The table below lists the estimated Vickers hardness and volume per atom of 8 crystals of four elements, as I calculated them with PET-OMAD-S in UPET 0.3.1.

```
crystal      structure  estimated Vickers hardness (GPa)  volume per atom (Å³)
Al2Ga4PN5         P3m1                             12.18                12.232
Si4GeSnC6           Cm                             21.09                11.465
In6SbAsP4         C222                              3.95                27.249
AlIn2AsN2        I-4m2                              4.26                16.834
Ga2In4As3N3       P3m1                              3.77                19.649
Al4Sb2AsP         Pmm2                              4.90                25.140
AlGa2InSb4        Pmm2                              3.66                30.117
Al3GaSb2As2        R3m                              4.60                25.930
```

The volume per atom of AlGa2InSb4, 30.117 Å³, is the largest in the table, and that of Si4GeSnC6, 11.465 Å³, is the smallest. Crystals with a larger volume per atom mostly have a lower estimated Vickers hardness. The tendency does not hold for Al4Sb2AsP and AlIn2AsN2. The volume per atom of Al4Sb2AsP is larger (25.140 Å³ against 16.834 Å³), but its estimated Vickers hardness (4.90 GPa) is higher than that of AlIn2AsN2 (4.26 GPa). Al3GaSb2As2 and Ga2In4As3N3 also go against the tendency: Al3GaSb2As2 has the larger volume per atom (25.930 Å³ against 19.649 Å³), yet its estimated Vickers hardness is higher than that of Ga2In4As3N3 (4.60 GPa against 3.77 GPa). The 4 crystals that contain antimony have a mean volume per atom of 27.109 Å³, the others one of 15.045 Å³.